The maximum zone-centre phonon frequency without LO shift, minimum direct gap and minimum optical phonon frequency of 8 crystals that contain palladium in this table come from PBEsol calculations in Quantum ESPRESSO. Mean atomic masses come from the formulas, not from the calculations.

```
crystal        structure  max. phonon at Γ, no LO shift (cm⁻¹)  minimum direct gap (eV)  mean atomic mass (u)  min. optical phonon at Γ (cm⁻¹)
ScPdP       half-Heusler                                   266                    1.124                    61                            229.3
TiPdSn      half-Heusler                                   222                    1.252                    91                            194.6
ZnPdF6               R-3                                   570                    1.598                    36                            133.9
ZrTiPd2Sn2         P-4m2                                   227                    0.506                    98                            100.9
Na2PdC2            P-3m1                                  1862                    0.804                    35                             89.0
K2PdS2              Immm                                   323                    1.597                    50                             87.6
Cs2PdCl6           Fm-3m                                   338                    1.380                    65                             49.9
Cs2PdC2            P-3m1                                  1843                    1.733                    79                             26.3
```

The maximum zone-centre phonon frequency without LO shift is highest for Na2PdC2, at 1862 cm⁻¹, and lowest for TiPdSn, at 222 cm⁻¹. The maximum zone-centre phonon frequency without LO shift and the mean atomic mass tend to move in opposite directions: a higher maximum zone-centre phonon frequency without LO shift mostly comes with a lower mean atomic mass. Cs2PdC2 does not fit this trend. Its maximum zone-centre phonon frequency without LO shift is higher than that of K2PdS2 (1843 cm⁻¹ against 323 cm⁻¹), yet its mean atomic mass is higher (79 u against 50 u). A similar maximum zone-centre phonon frequency without LO shift need not mean a similar mean atomic mass. Na2PdC2 has 1862 cm⁻¹ and 35 u, Cs2PdC2 has 1843 cm⁻¹ and 79 u.